Listed are 10 crystals that contain gallium together with their longitudinal speed of sound, effective hole mass and estimated Vickers hardness. The numbers come from calculations with PBEsol, run in the unnamed plane-wave code.

| crystal | longitudinal speed of sound (km/s) | hole mass (mₑ) | estimated Vickers hardness (GPa) |
|---|---|---|---|
| Ga3AlN4 (Pm) | 7.883 | 0.573 | 17 |
| Al2GaIn3N6 (P31m) | 6.638 | 0.339 | 11 |
| AlGaAsP (Pm) | 5.937 | 0.237 | 7 |
| AlGaInP3 (Imm2) | 5.920 | 0.232 | 6 |
| Ga4In2As3P3 (P1) | 5.004 | 0.103 | 6 |
| AlGa2In3P6 (P3m1) | 5.430 | 0.253 | 6 |
| Al4Ga2Sb3As3 (Pm) | 4.854 | 0.126 | 5 |
| Al3GaSb3P (R3m) | 4.908 | 0.165 | 5 |
| GaAlSb2 (Pmn2_1) | 4.343 | 0.120 | 4 |
| Al4GaSb5 (I-4) | 4.540 | 0.149 | 4 |

The effective hole mass spans a range from 0.103 mₑ for Ga4In2As3P3 up to 0.573 mₑ for Ga3AlN4, which mark the smallest and largest values in the set. By and large, the effective hole mass and the longitudinal speed of sound rise together here: where the effective hole mass is larger, the longitudinal speed of sound is usually higher too. Al4GaSb5 runs against this trend. Its effective hole mass is larger than that of Ga4In2As3P3 (0.149 mₑ against 0.103 mₑ), yet its longitudinal speed of sound is lower (4.540 km/s against 5.004 km/s).